The table below lists the density, Debye temperature and mean nearest-neighbour distance of 10 crystals that contain silicon. All values were calculated with SevenNet-0 in SevenNet 0.13.0.

| crystal | density (g/cm³) | elastic Debye temperature (K) | mean nearest-neighbour distance (Å) |
|---|---|---|---|
| Si5Sn3 (R3) | 4.40 | 190.78 | 2.49 |
| PtIrSiGe (Pm) | 12.81 | 197.59 | 2.46 |
| MgCdSi2As4 (I-4) | 4.16 | 250.79 | 2.46 |
| Hf3Pd2Si3 (Cmcm) | 10.31 | 263.70 | 2.53 |
| Si5GeSn2 (P-42m) | 3.93 | 302.17 | 2.44 |
| VMo3Si4Ge4 (Imm2) | 7.18 | 386.25 | 2.63 |
| TiSiO4 (Fmmm) | 1.80 | 396.61 | 1.69 |
| HfSiGePbO8 (Imm2) | 7.67 | 517.72 | 1.88 |
| ZrSi2C3 (P3m1) | 4.12 | 537.31 | 1.95 |
| Si3CO8 (C2) | 2.50 | 608.23 | 1.53 |

On the whole, the crystals with the higher Debye temperature are those with the smaller mean nearest-neighbour distance. Compare VMo3Si4Ge4 with PtIrSiGe. The Debye temperature is 386.25 K for VMo3Si4Ge4 and 197.59 K for PtIrSiGe. The mean nearest-neighbour distance, however, is 2.63 Å for VMo3Si4Ge4 and 2.46 Å for PtIrSiGe, so it is larger for VMo3Si4Ge4. Averaged over the 3 crystals that contain oxygen, the Debye temperature is 507.52 K. For the remaining crystals the mean is 304.08 K.